## Table of calculated elastic constant C12 and band gap for crystals with the zinc-blende structure

Calculations with GPAW 26.7.0 at the RPBE+D3 level yielded the elastic constant C12 and band gap reported below for 6 crystals with the zinc-blende structure.

```json
[
  {"crystal": "GaP", "C12 (GPa)": 59.27, "band gap (eV)": 1.682},
  {"crystal": "AlSb", "C12 (GPa)": 39.34, "band gap (eV)": 1.328},
  {"crystal": "GaAs", "C12 (GPa)": 47.80, "band gap (eV)": 0.361},
  {"crystal": "GaSb", "C12 (GPa)": 34.94, "band gap (eV)": 0.000},
  {"crystal": "AlAs", "C12 (GPa)": 53.35, "band gap (eV)": 1.552},
  {"crystal": "GaN", "C12 (GPa)": 144.55, "band gap (eV)": 1.497}
]
```

Among the crystals in the table, GaN has the highest elastic constant C12 (144.55 GPa), whereas GaSb has the lowest (34.94 GPa). The elastic constant C12 and the band gap tend to increase together, so that crystals whose elastic constant C12 is higher mostly show a larger band gap. This trend does not hold for every pair, however. Of GaAs and AlSb, GaAs has the higher elastic constant C12 (47.80 GPa against 39.34 GPa), yet its band gap (0.361 eV) is smaller than that of AlSb (1.328 eV). Replacing one element by its heavier group neighbour lowers the elastic constant C12 at each step of the series GaN 144.55 GPa, GaP 59.27 GPa, GaAs 47.80 GPa, GaSb 34.94 GPa. Compared with measured values, the band gaps from RPBE+D3 are usually smaller.